# Summary of maximum atomic spin moment and maximum gap near the Fermi level in point defects in crystals that contain oxygen

The table lists the maximum atomic spin moment and maximum gap near the Fermi level of 18 point defects in crystals that contain oxygen, calculated with HSEsol in the unnamed plane-wave code. All crystal structures used here come from an earlier relaxation with PBEsol.

```
crystal     crystal structure                                          defect  max. spin moment of an atom (μB)  max. gap near the Fermi level (eV)
Sr2HfTiO6                I4/m                    Ti vacancy, cell of 39 atoms                              0.62                                2.38
SrTiO3                 I4/mcm                    Ti vacancy, cell of 39 atoms                              0.47                                1.90
HfO2                   Pca2_1                      Nb-doped, cell of 24 atoms                              0.47                                3.22
Sc2O3                    Ia-3      Sc vacancy (site 1 of 2), cell of 39 atoms                              0.68                                4.36
Ti2SnO6                    C2                      Sb-doped, cell of 36 atoms                              0.16                                3.00
HfTiO4                   C2/m                H interstitial, cell of 37 atoms                              0.60                                3.68
NiS2O8                     R3                      Cl-doped, cell of 33 atoms                              1.14                                0.76
Sc3AlO6                    R3                F interstitial, cell of 41 atoms                              0.33                                5.40
La2TiBiO6                  R3                      Sn-doped, cell of 40 atoms                              0.12                                1.68
CaZn5O6                  P3m1      Zn vacancy (site 3 of 5), cell of 35 atoms                              0.46                                2.37
ZnGa2O4                spinel                    Ga vacancy, cell of 27 atoms                              0.43                                2.22
MgZn4Cd3O8                 Cm                                        12.5% Cu                              0.75                                1.86
MgZnO2                 Pmc2_1                      Ag-doped, cell of 32 atoms                              0.40                                1.98
BaTiO3                   P4mm                    Ba vacancy, cell of 29 atoms                              0.40                                2.57
LuScSi2O7                  C2               Lu interstitial, cell of 34 atoms                              0.19                                4.64
SiO2                   rutile  3.12% N, +1% biaxial strain in the (001) plane                              0.60                                4.40
YAlIn2O6                   R3                                        14.3% Ce                              0.91                                3.07
TiNi4SiO8               F-43m                      Bi-doped, cell of 28 atoms                              1.70                                2.74
```

The largest maximum gap near the Fermi level in the table belongs to the F interstitial in Sc3AlO6 (5.40 eV), the smallest to Cl-doped NiS2O8 (0.76 eV). Here the maximum gap near the Fermi level does not follow the maximum atomic spin moment in any obvious way. The 3 crystals that contain scandium have a mean maximum gap near the Fermi level of 4.80 eV, the others 2.52 eV.